# Point defects in crystals that contain platinum and their distance to the site's neighbours, change in volume per atom and substitution energy

The distance to the site's neighbours, change in volume per atom and substitution energy of 11 point defects in crystals that contain platinum were calculated with MACE-MPA-0 in MACE 0.3.16, and the results are collected in the following table.

| crystal | crystal structure | defect | mean distance to neighbours (Å) | change in volume (%) | substitution energy (eV) |
|---|---|---|---|---|---|
| PdPtSi2 | P4mm | Al-doped, cell of 32 atoms | 2.571 | 0.352 | -0.6 |
| GaHg2PtPb2 | R-3m | Al-doped, cell of 24 atoms | 2.906 | -0.856 | 0.2 |
| PtS | P4_2/mmc | Ag-doped, cell of 32 atoms | 2.456 | 0.712 | 0.8 |
| Pt2Bi3Sb | R-3 | Cd-doped, cell of 24 atoms | 2.943 | 0.298 | 0.8 |
| CdPtF6 | R-3 | Bi-doped, cell of 32 atoms | 2.228 | 6.868 | -3.7 |
| La2AuPt3Si4 | C2 | Ge-doped, cell of 30 atoms | 2.547 | 0.541 | 0.3 |
| Ni3Pt2 | C2/m | Zn-doped, cell of 30 atoms | 2.658 | 0.521 | -0.7 |
| TiPtSi2 | Pm | Ag-doped, cell of 32 atoms | 2.743 | 0.426 | 1.7 |
| Al3NiPtRh | Amm2 | Ag-doped, cell of 24 atoms | 2.699 | 2.328 | 1.3 |
| ZnPtSn2 | P-3m1 | Pd-doped, cell of 36 atoms | 2.728 | -0.068 | 0.3 |
| TiPtGe | half-Heusler | Al-doped, cell of 24 atoms | 2.587 | -0.012 | -0.1 |

The distance to the site's neighbours ranges from 2.228 Å for Bi-doped CdPtF6 to 2.943 Å for Cd-doped Pt2Bi3Sb. Distance to the site's neighbours and change in volume per atom are negatively correlated in this set: crystals whose distance to the site's neighbours is larger mostly have a smaller change in volume per atom. Ag-doped TiPtSi2 and Al-doped TiPtGe run counter to this tendency. With 2.743 Å, Ag-doped TiPtSi2 has a larger distance to the site's neighbours than Al-doped TiPtGe with 2.587 Å, but a larger change in volume per atom: 0.426 % compared with -0.012 %. Defect energies are for neutral defects, with atoms exchanged with the pure elements.